# Distance to the site's neighbours, density of states near the Fermi level and change in volume per atom for a set of point defects in crystals that contain tungsten

Below are calculated values of the distance to the site's neighbours, density of states near the Fermi level and change in volume per atom for 11 point defects in crystals that contain tungsten. The method is PBEsol, and the program is VASP.

```
crystal	crystal structure	defect	mean distance to neighbours (Å)	DOS within 0.4 eV of the Fermi level (states/eV per atom)	change in volume (%)
TaCo6W	P4/mmm	Nb-doped, cell of 32 atoms	2.53	0.94	0.3
ReW	Cmmm	12.5% Mn	2.67	0.84	-1.5
TaW	Cmmm	6.25% Fe	2.74	0.68	-0.9
WMo2	CdI2 type	11.1% Nb, +1.2% biaxial strain in the (0001) plane	2.75	0.60	0.2
NiWP	P-62m	As-doped, cell of 27 atoms	2.28	0.59	1.2
YTaW4	F-43m	Mo-doped, cell of 24 atoms	3.17	0.46	-0.4
TaWN2	Pmm2	6.25% O	2.28	0.39	0.7
RuWO4	Cmmm	6.25% P	2.20	0.38	4.3
TiTaWN3	P3m1	O-doped, cell of 24 atoms	2.22	0.27	0.4
WSiGe	I4mm	Zn-doped, cell of 27 atoms	2.68	0.25	0.4
WSi2	I4/mmm	V-doped, +2% biaxial strain in the (001) plane, cell of 27 atoms	2.61	0.18	-0.2
```

As a tendency, the distance to the site's neighbours is smaller in crystals whose change in volume per atom is larger. This does not hold for every pair. The tendency fails for WMo2 with 11.1% Nb and ReW with 12.5% Mn. Of the two, WMo2 with 11.1% Nb has the larger change in volume per atom, with 0.2 % against −1.5 %. But the distance to the site's neighbours of WMo2 with 11.1% Nb is larger: 2.75 Å against 2.67 Å.